Crystals of three elements: density of states near the Fermi level, degree of spin polarisation near the Fermi level and net spin moment per atom

The table below lists density of states near the Fermi level, degree of spin polarisation near the Fermi level and net spin moment per atom for 9 crystals of three elements. All values were calculated at the MS2 level with VASP 6.6.1. All calculations used geometries relaxed beforehand with PBE.

| crystal | structure | DOS within 0.2 eV of the Fermi level (states/eV per atom) | degree of spin polarisation (%) | net moment per atom (μB) |
|---|---|---|---|---|
| NbCrN2 | P3m1 | 0.510 | 7 | 0.4 |
| Mn6GePb | P4/mmm | 0.614 | 61 | 1.8 |
| MnCoB2 | Pmn2_1 | 0.429 | 42 | 0.5 |
| VHI | P6_3/mmc | 0.683 | 100 | 1.0 |
| Fe2Ni5Pt | Pmmm | 0.613 | 52 | 1.3 |
| FeCoB2 | Amm2 | 0.545 | 21 | 0.4 |
| AlCo2Ag | P-6m2 | 0.509 | 27 | 0.7 |
| Dy2TeO2 | I4/mmm | 0.810 | 71 | 2.0 |
| Nb2Ni3Ag | R-3m | 0.885 | 27 | 0.6 |

For the 3 crystals in the table that contain cobalt, the net spin moment per atom averages 0.5 μB. The remaining crystals average 1.2 μB. In general, the net spin moment per atom is larger where the degree of spin polarisation near the Fermi level is higher. The relation is a tendency, not a rule. The tendency does not hold for VHI compared with Mn6GePb. With a higher degree of spin polarisation near the Fermi level (100 %, against 61 % for Mn6GePb), VHI has a smaller net spin moment per atom, 1.0 μB against 1.8 μB.